Hafnium-doped crystals that contain nitrogen, calculated substitution energy, change in volume per atom and distance to the site's neighbours

Values of substitution energy, change in volume per atom and distance to the site's neighbours are given for 13 hafnium-doped crystals that contain nitrogen. All were obtained from PET-MAD-S 1.6 calculations performed with UPET.

| crystal | crystal structure | defect | substitution energy (eV) | change in volume (%) | mean distance to neighbours (Å) |
|---|---|---|---|---|---|
| TaWMoN3 | P3m1 | Hf-doped, cell of 24 atoms | -3.8 | 1.219 | 2.2340 |
| ScInN2 | R-3m | Hf-doped, cell of 28 atoms | -0.1 | 0.646 | 2.2201 |
| TaNb3N4 | P-6m2 | Hf-doped, cell of 24 atoms | -0.8 | 0.598 | 2.2582 |
| Ta2Nb3N5 | P-6m2 | Hf-doped, cell of 40 atoms | -0.7 | 0.566 | 2.2553 |
| Zr2TaNbN4 | Pmm2 | Hf-doped, cell of 32 atoms | -1.2 | 0.503 | 2.2389 |
| ScAlN2 | R-3m | Hf-doped, +2% biaxial strain in the (0001) plane, cell of 32 atoms | 0.2 | 0.342 | 2.1889 |
| Sc7InN8 | C2/m | Hf-doped, cell of 48 atoms | -0.2 | 0.222 | 2.2112 |
| ZrTiTa2N4 | Pmm2 | Hf-doped, −1% biaxial strain in the (001) plane, cell of 32 atoms | -0.1 | -0.186 | 2.2067 |
| Zr2Ti3N5 | R-3m | Hf-doped, cell of 40 atoms | 0.0 | -0.208 | 2.2324 |
| Zr2CN | P4/mmm | Hf-doped, cell of 32 atoms | 0.0 | -0.232 | 2.3007 |
| ZrTaN2 | P-6m2 | Hf-doped, cell of 36 atoms | 0.1 | -0.233 | 2.2644 |
| ZrTiN2 | P-6m2 | Hf-doped, cell of 36 atoms | -0.1 | -0.241 | 2.2289 |
| Zr4CN3 | R-3m | Hf-doped, cell of 32 atoms | 0.0 | -0.265 | 2.3039 |

The change in volume per atom ranges from -0.265 % for Hf-doped Zr4CN3 to 1.219 % for Hf-doped TaWMoN3. In general, the substitution energy is lower where the change in volume per atom is larger. Hf-doped ScAlN2 and Hf-doped ZrTiN2 are one exception. Hf-doped ScAlN2 has the larger change in volume per atom of the two, 0.342 % compared with -0.241 %, while its substitution energy, 0.2 eV, is higher than that of Hf-doped ZrTiN2, -0.1 eV. The 7 crystals in the table that contain zirconium differ in mean change in volume per atom from the others: -0.123 % compared with 0.599 %. Only neutral defects are treated, and the energies assume that atoms are exchanged with the pure elements.